Crystals of four elements compared by shear modulus, band gap, transverse speed of sound and bulk modulus

The table lists shear modulus, band gap, transverse speed of sound and bulk modulus for 10 crystals of four elements. All values were calculated with PBE in the unnamed code.

```
crystal,structure,shear modulus (GPa),band gap (eV),transverse speed of sound (km/s),bulk modulus (GPa)
Ba2ZrNbO6,P4/mmm,89.15,0.000,3.75,158.09
BaCa3Cl4F4,I4mm,14.59,5.574,2.08,41.24
Ga2In2AsP3,Cmm2,36.98,0.418,2.84,63.59
AlGa2As2P,Pm,43.40,0.992,3.20,68.07
Li2NbVO6,R-3,99.46,1.329,4.88,142.93
Al2In2AsP3,Cmm2,36.38,1.191,3.06,67.28
Si2Ge3SnN8,R-3m,167.89,1.268,5.34,225.74
Ag2ReTcO8,I-4,4.45,2.079,0.87,29.28
NaLaZr2O6,P4/mmm,75.01,3.172,3.81,156.82
Ag4GeCS6,Cm,7.27,0.627,1.34,18.67
```

Crystals with a higher shear modulus mostly have a higher bulk modulus as well. The trend is not strict. Take Ga2In2AsP3 and Al2In2AsP3. Ga2In2AsP3 has the higher shear modulus, 36.98 GPa against 36.38 GPa. But its bulk modulus is lower, 63.59 GPa against 67.28 GPa.